**Results for crystals that contain sulfur: volume per atom and elastic constant C33**

For 18 crystals that contain sulfur, the volume per atom and elastic constant C33 were calculated with SevenNet-0 using SevenNet 0.13.0 and are given below.

| crystal | volume per atom (Å³) | C33 (GPa) |
|---|---|---|
| Sc2SeSO (P6_3mc) | 18.18 | 146.5 |
| Cd2SeS (R-3m) | 22.28 | 104.2 |
| Be4CdS5 (I-4m2) | 16.38 | 119.8 |
| MgMn5Se3S3 (P3m1) | 24.48 | 82.0 |
| Al2TeS2 (I4_1md) | 26.49 | 34.1 |
| ZrSn3TeS7 (R3m) | 25.21 | 53.0 |
| Sc2SO2 (I4/mmm) | 14.21 | 227.4 |
| Ba2CuS3 (P-6) | 35.56 | 37.8 |
| Zn3Cd3Se2S4 (P3m1) | 24.33 | 97.3 |
| MgZnSeS (P3m1) | 23.34 | 89.5 |
| LuTaS4 (P-4m2) | 19.99 | 176.5 |
| Li2TaNbS6 (R3) | 19.98 | 74.6 |
| NbCrS2O10 (P4) | 12.01 | 64.6 |
| AuBS2 (P3m1) | 15.96 | 232.9 |
| Hg3TeSeS (P3m1) | 31.54 | 62.3 |
| MgCu2SeS2 (P3m1) | 20.47 | 88.7 |
| CdSnS3 (R32) | 22.89 | 88.2 |
| Zr3HfS8 (I-42m) | 20.70 | 154.6 |

The volume per atom spans from 12.01 Å³ for NbCrS2O10 to 35.56 Å³ for Ba2CuS3. In most cases, the elastic constant C33 is lower where the volume per atom is larger. The trend does not hold for Zr3HfS8 and NbCrS2O10. Although the volume per atom of Zr3HfS8 is larger (20.70 Å³ versus 12.01 Å³), its elastic constant C33, 154.6 GPa, is higher than that of NbCrS2O10, 64.6 GPa.